Table of change in volume per atom and distance to the site's neighbours for point defects in crystals that contain bismuth

Calculated values of change in volume per atom and distance to the site's neighbours for 8 point defects in crystals that contain bismuth follow. Method: PET-OMAD-S+D3(BJ), program: UPET 0.3.1.

```
crystal,crystal structure,defect,change in volume (%),mean distance to neighbours (Å)
KBi2SbO6,R3,"P-doped, cell of 40 atoms",-3.983,1.749
Bi2S2O,P4/nmm,25% Sb,-1.916,2.254
BiSbTe3,R-3m,"As-doped, cell of 30 atoms",-1.603,2.755
BiSe,P-3m1,16.7% Sb,-1.297,2.875
SrMg2Bi2,P-3m1,25% Sn,-0.442,2.869
Bi4Se3,R-3m,"Pb-doped, cell of 28 atoms",0.031,3.002
YBiTe3,R3m,"4.76% I, +0.8% biaxial strain in the (0001) plane",0.457,3.309
BiSb5Te6,P3m1,"Pb-doped, cell of 36 atoms",0.517,3.115
```

Pb-doped BiSb5Te6 has the largest change in volume per atom in the table, 0.517 %, and P-doped KBi2SbO6 the smallest, −3.983 %. A larger distance to the site's neighbours tends to go with a larger change in volume per atom in this set. The trend breaks for BiSe with 16.7% Sb and SrMg2Bi2 with 25% Sn. Although the distance to the site's neighbours of BiSe with 16.7% Sb is larger, at 2.875 Å against 2.869 Å, its change in volume per atom of −1.297 % is smaller than the −0.442 % of SrMg2Bi2 with 25% Sn. The 3 crystals that contain tellurium have a mean change in volume per atom of −0.210 %, the others one of −1.521 %.